Point defects in crystals that contain indium and their distance to the site's neighbours and change in volume per atom

The distance to the site's neighbours and change in volume per atom shown here for 12 point defects in crystals that contain indium were obtained by calculation, with PBEsol as the method and VASP 6.6.1 as the program.

| crystal | crystal structure | defect | mean distance to neighbours (Å) | change in volume (%) |
|---|---|---|---|---|
| Al2In3Sb3As2 | R3m | Cd-doped, cell of 30 atoms | 2.73 | 0.26 |
| In8As5P3 | P2 | 6.25% Sn | 2.66 | 0.89 |
| AlInAs2 | P-4m2 | 25% Cd, +2.4% biaxial strain in the (001) plane | 2.61 | −0.07 |
| Ga5InN6 | P3m1 | Hg-doped, cell of 36 atoms | 2.25 | 2.05 |
| Al2InSb2As | P3m1 | S-doped, cell of 24 atoms | 2.50 | −2.06 |
| InSb | wurtzite | O-doped, cell of 36 atoms | 2.32 | −3.85 |
| GaInAs2 | P-4m2 | 12.5% Sn | 2.63 | 0.95 |
| YIn3N4 | Pmmm | 16.7% Pb | 2.43 | 3.61 |
| AlGaIn2O6 | Cm | Si-doped, cell of 30 atoms | 1.65 | 0.45 |
| Sc2AlInN4 | P2/m | Ti-doped, cell of 32 atoms | 2.17 | 0.39 |
| InCuSe2 | I-42d | Pt-doped, cell of 32 atoms | 2.46 | 0.72 |
| In2CS | P3m1 | 5.56% Ti, +1% biaxial strain in the (0001) plane | 2.08 | −0.44 |

If we set the change in volume per atom against the distance to the site's neighbours, no clear pattern emerges for these crystals. Of all the crystals listed, Cd-doped Al2In3Sb3As2 has the largest distance to the site's neighbours (2.73 Å) and Si-doped AlGaIn2O6 the smallest (1.65 Å).